**Computed elastic constant C12, minimum optical phonon frequency and longitudinal speed of sound of crystals of space group P4/mmm**

We calculated elastic constant C12, minimum optical phonon frequency and longitudinal speed of sound for 10 crystals of space group P4/mmm. The method was PBE, and the program was VASP.

| crystal | C12 (GPa) | min. optical phonon at Γ (cm⁻¹) | longitudinal speed of sound (km/s) |
|---|---|---|---|
| CaTiSO2 | 110 | −265.7 | 8.000 |
| Ca2ZrPbO6 | 121 | −227.3 | 6.454 |
| Sr2ScNbO6 | 78 | −179.2 | 7.237 |
| Zr2SnPbO6 | 88 | −157.3 | 6.103 |
| Ba2NbAlO6 | 100 | −91.3 | 6.801 |
| Pb2TeSe | 43 | −46.3 | 3.104 |
| InAu | 63 | 50.6 | 2.566 |
| Fe3Pd2Pt | 68 | 69.3 | 5.016 |
| CdCo2Si | 100 | 105.1 | 5.553 |
| CuRu3 | 138 | 135.5 | 6.000 |

Where the minimum optical phonon frequency is higher, the longitudinal speed of sound is usually lower. One exception involves CuRu3 and Pb2TeSe. Of the two, CuRu3 has the higher minimum optical phonon frequency, 135.5 cm⁻¹ to −46.3 cm⁻¹. Its longitudinal speed of sound, at 6.000 km/s, is higher than the 3.104 km/s of Pb2TeSe. The highest minimum optical phonon frequency belongs to CuRu3. The lowest belongs to CaTiSO2.

Imaginary phonon frequencies appear in the table with a negative sign. Where they occur, the structure is not stable in its present form.